Crystals that contain sulfur: volume per atom and band gap

Below are the volume per atom and band gap of 8 crystals that contain sulfur. They were calculated, not measured. The method was r2SCAN+D3(BJ), and the program was VASP.

```
crystal     structure  volume per atom (Å³)  band gap (eV)
SiSeS            Pccm                 26.03            2.2
Sn2Se3S         P-6m2                 24.52            0.0
GaAgSeS         P-6m2                 24.23            0.0
SbS2             C2/m                 23.77            1.3
TaNbW2Se7S         Pm                 21.01            0.0
W2Se3S           C2/m                 19.90            1.1
SO2          P4_12_12                 19.18            3.0
TaReW2S8         P2/m                 18.19            0.0
```

Sorting the crystals by band gap does not put them in any clear order of volume per atom. The largest volume per atom in the table belongs to SiSeS, with 26.03 Å³. The smallest belongs to TaReW2S8, with 18.19 Å³. The mean volume per atom is 19.70 Å³ for the 3 crystals that contain tungsten. For the rest it is 23.55 Å³.